**Minimum direct gaps of crystals that contain sulfur**

For 11 crystals that contain sulfur we computed the minimum direct gaps with r2SCAN in GPAW, and the results are collected in the table. The crystal structures were relaxed beforehand with PBEsol, a different method from the one used for these values. Unlike the other columns, the mean atomic mass needs no calculation. It follows from the formula.

```
crystal     structure  mean atomic mass (u)  minimum direct gap (eV)
LiS          P6_3/mmc                  19.5                    1.422
RbScS2           R-3m                  48.6                    2.898
ZrS2         P4_2/nmc                  51.8                    1.199
RbYS2            R-3m                  59.6                    3.349
MgCdSeS          Pmm2                  61.9                    2.222
KLuS2            R-3m                  69.5                    3.530
RbLaS2           R-3m                  72.1                    3.173
CdS            P6_3mc                  72.2                    1.604
HfAg4Se2S2    P-42_1m                  92.4                    1.706
Au3AsS3           R3c                 108.9                    1.711
Au3SbS3           R3c                 115.5                    1.245
```

The largest minimum direct gap belongs to KLuS2 (3.530 eV), the smallest minimum direct gap to ZrS2 (1.199 eV). The mean atomic mass does not follow the minimum direct gap in any clear way across these crystals.

If we split the table into the 3 crystals that contain rubidium and the rest, the mean minimum direct gap comes out at 3.140 eV and 1.830 eV respectively. In RbScS2 2.898 eV, RbYS2 3.349 eV, RbLaS2 3.173 eV a single element steps down its group while the rest stays the same. The minimum direct gap does not follow a single direction along this series.